## Crystals of space group P3m1 that contain germanium: mean nearest-neighbour distance, density and maximum atomic spin moment

We ran PBEsol calculations in GPAW 26.7.0 for 8 crystals of space group P3m1 that contain germanium. The table shows the resulting mean nearest-neighbour distance, density and maximum atomic spin moment. The mean atomic mass was not computed. It is taken from each formula.

```
crystal	mean atomic mass (u)	mean nearest-neighbour distance (Å)	density (g/cm³)	max. spin moment of an atom (μB)
MnCoRu2Ge2	76.88	2.49	10.0	3.013
MnCr2CoGe2	60.52	2.44	8.4	2.133
V3Pd3Pt2Ge2	100.75	2.48	10.1	1.387
Co4PtRu2Si2Ge2	75.85	2.38	9.7	1.130
Co5Ru2Si2Ge2	63.48	2.31	8.5	1.295
MnFe2CoGe2	61.80	2.42	9.0	2.665
Co2Pt2SiGe	101.46	2.37	12.6	0.775
Co2Pt3Ru2Si2Ge2	100.61	2.44	11.6	1.363
```

Across the table, the density ranges from 8.4 g/cm³ for MnCr2CoGe2 to 12.6 g/cm³ for Co2Pt2SiGe. Where the mean atomic mass is higher, the density is usually higher too. V3Pd3Pt2Ge2 is an exception. Its mean atomic mass is higher than that of Co2Pt3Ru2Si2Ge2 (100.75 u against 100.61 u), but its density is lower (10.1 g/cm³ against 11.6 g/cm³). For V3Pd3Pt2Ge2, the volume per atom is 16.6 Å³. For Co2Pt3Ru2Si2Ge2, it is 14.4 Å³. Because density is mean atomic mass divided by volume per atom, this extra room makes V3Pd3Pt2Ge2 the less dense one despite its heavier atoms.